## Calculated bulk modulus, elastic constant C33 and elastic constant C11 for crystals that contain tellurium

This table contains calculated values of bulk modulus, elastic constant C33 and elastic constant C11 for 8 crystals that contain tellurium. The calculations used PET-MAD-S 1.6+D3(BJ) and were carried out in UPET 0.3.1.

| crystal | structure | bulk modulus (GPa) | C33 (GPa) | C11 (GPa) |
|---|---|---|---|---|
| Li3BiTe3 | R3c | 20 | 30.54 | 39.0 |
| Cd2TeSe | P3m1 | 43 | 72.15 | 57.8 |
| Bi5SbTe6 | P3m1 | 31 | 33.95 | 60.4 |
| GaIn7TeSe7 | P3m1 | 29 | 38.73 | 68.0 |
| ZnCd4Te3Se2 | R3m | 45 | 78.45 | 69.1 |
| ZnHgTeSe | R3m | 48 | 92.50 | 69.2 |
| InGeTe3 | R-3 | 27 | 27.23 | 71.5 |
| Al3Ga5Te8 | P3m1 | 25 | 28.74 | 75.4 |

In general, where the elastic constant C33 is higher, the bulk modulus is higher too. Compare Li3BiTe3 (elastic constant C33 30.54 GPa, bulk modulus 20 GPa) with InGeTe3 (elastic constant C33 27.23 GPa, bulk modulus 27 GPa). Here the crystal with the higher elastic constant C33 has the lower bulk modulus.

The 4 crystals that contain selenium have a mean bulk modulus of 41 GPa. The others have a mean of 26 GPa. Bulk modulus ranges from 20 GPa for Li3BiTe3 to 48 GPa for ZnHgTeSe.

The calculations leave open whether every crystal here can be made. Several may exist only on paper.